## Table of work function and mean nearest-neighbour distance for films that contain titanium

We calculate the work function and mean nearest-neighbour distance of 8 films that contain titanium with LDA, using VASP, and collect the results in the table below.

| crystal | crystal structure | film | work function (eV) | mean nearest-neighbour distance (Å) |
|---|---|---|---|---|
| Ba2TiNbS6(10-10) | P-3m1 | 5.8 Å | 3.9 | 2.554 |
| TiSi2(010) | Fddd | 10.2 Å | 4.9 | 2.490 |
| TiO(010) | C2/m | 6.1 Å | 3.1 | 1.980 |
| TiAl3(100) | I4/mmm | 3.8 Å | 4.4 | 2.660 |
| HfTi2(110) | C2/m | 5.7 Å | 3.6 | 2.667 |
| TiVCo2Si2(010) | P2_1/m | 5.4 Å | 4.9 | 2.286 |
| TiTaSi4(100) | Pmma | 7.1 Å | 4.6 | 2.449 |
| Ti2Ni2SiGe(100) | Pmn2_1 | 7.3 Å | 4.7 | 2.340 |

Of all crystals in the table, HfTi2(110) has the largest mean nearest-neighbour distance (2.667 Å) and TiO(010) the smallest (1.980 Å). We find no clear link between mean nearest-neighbour distance and work function in these data.